The 12 films that contain gold in this table are compared by work function and density of states near the Fermi level. The calculations used r2SCAN and were run in GPAW 26.7.0. All calculations used structures previously relaxed with PBEsol.

```
crystal            crystal structure                     film  work function (eV)  DOS within 0.2 eV of the Fermi level (states/eV per atom)
Ni2Au(111)                         –   7 Å, Ni at the surface               4.743                                                       1.60
Au3TeS2(10-10)                     –  10 Å, Te at the surface               5.200                                                       0.85
Au2Ru3(111)                        –  11 Å, Au at the surface               5.158                                                       0.76
AuS(10-10)                         –   10 Å, S at the surface               5.780                                                       0.67
AuSnBi(11-20)                   P3m1                    4.2 Å               4.473                                                       0.62
Au7Pt2(110)                        –  13 Å, Pt at the surface               5.094                                                       0.53
InAu3(100)                         –   7 Å, Au at the surface               4.795                                                       0.41
CuAuSn(001)                        –  13 Å, Sn at the surface               4.623                                                       0.39
In2NiCu2Au(11-20)               P3m1                    6.6 Å               4.556                                                       0.38
Cu2Au(111)                         –   7 Å, Cu at the surface               4.648                                                       0.33
K2Au3(100)                      Immm                    7.3 Å               3.119                                                       0.32
Mg3Au2B10(10-11)                   –  11 Å, Au at the surface               4.566                                                       0.15
```

In most of the table, where the work function is larger, the density of states near the Fermi level is higher as well. Compare Cu2Au(111) (work function 4.648 eV, density of states near the Fermi level 0.33 states/eV per atom) with AuSnBi(11-20) (work function 4.473 eV, density of states near the Fermi level 0.62 states/eV per atom). The work function is larger for Cu2Au(111), but the density of states near the Fermi level is lower, contrary to the tendency. Although the work function of Ni2Au(111) (4.743 eV) is close to that of InAu3(100) (4.795 eV), the density of states near the Fermi level of Ni2Au(111) is 1.60 states/eV per atom, clearly different from the 0.41 states/eV per atom of InAu3(100).